## Crystals that contain nitrogen: effective hole mass, effective electron mass and volume per atom

This section reports effective hole mass, effective electron mass and volume per atom of 7 crystals that contain nitrogen, computed with AM05 in SIESTA 5.4.2.

| crystal | structure | hole mass (mₑ) | electron mass (mₑ) | volume per atom (Å³) |
|---|---|---|---|---|
| Al6GaAs6N | Cm | 0.2 | 0.109 | 20.86 |
| Sc2AlGaN4 | P-1 | 0.4 | 0.376 | 10.18 |
| ScAlGaIn3N6 | Cm | 0.4 | 0.164 | 13.87 |
| Al2Ga4P3N3 | C222 | 0.5 | 0.154 | 15.24 |
| Ga3AlN4 | P3m1 | 0.5 | 0.199 | 11.25 |
| Ga2BN3 | R3 | 0.6 | 0.354 | 9.43 |
| Li3N | P6/mmm | 1.4 | 0.281 | 11.42 |

A larger volume per atom mostly goes with a smaller effective electron mass in this set. A counterexample is Sc2AlGaN4 against Ga2BN3: its volume per atom is larger (10.18 Å³ against 9.43 Å³), but its effective electron mass of 0.376 mₑ is larger than the 0.354 mₑ of Ga2BN3. The volume per atom ranges from 9.43 Å³ for Ga2BN3 to 20.86 Å³ for Al6GaAs6N.